The table lists 10 crystals that contain oxygen together with their mean nearest-neighbour distance and density, calculated with PET-OMAD-S+D3(BJ) in UPET. The column of mean atomic masses does not derive from the calculations. It follows from the composition given by the formula.

```
crystal	mean atomic mass (u)	mean nearest-neighbour distance (Å)	density (g/cm³)
HfO2 (P4_2/nmc)	70.16	2.05	10.9
BaSrHf2O6 (Fm-3m)	67.79	2.22	8.2
HfSnO4 (F-43m)	60.20	1.92	3.4
HfMoO5 (Pm)	50.63	1.88	6.4
Cs2LiVO4 (Cmc2_1)	48.46	2.04	4.6
TiSn3O8 (I-42m)	44.33	1.96	6.8
KLaTi2O6 (P4/mmm)	36.97	2.09	5.3
ZrTi2SnO8 (I-4)	36.14	1.89	5.8
Na2CaV4O12 (P4/nbm)	25.36	1.79	3.1
CO2 (Fddd)	14.67	1.37	3.0
```

Crystals with a higher mean atomic mass tend to have a higher density as well. An exception is HfSnO4 compared with TiSn3O8. Although HfSnO4 has the higher mean atomic mass, 60.20 u against 44.33 u, its density of 3.4 g/cm³ is lower than the 6.8 g/cm³ of TiSn3O8. The lower density of HfSnO4 follows from the space its atoms take up. Its volume per atom is 29.1 Å³, against 10.8 Å³ for TiSn3O8, and this outweighs the greater mean atomic mass of HfSnO4. The mean density is 7.2 g/cm³ over the 4 crystals that contain hafnium and 4.8 g/cm³ over the remaining ones. The calculations do not show which of these crystals can actually be prepared. Some have been described only theoretically.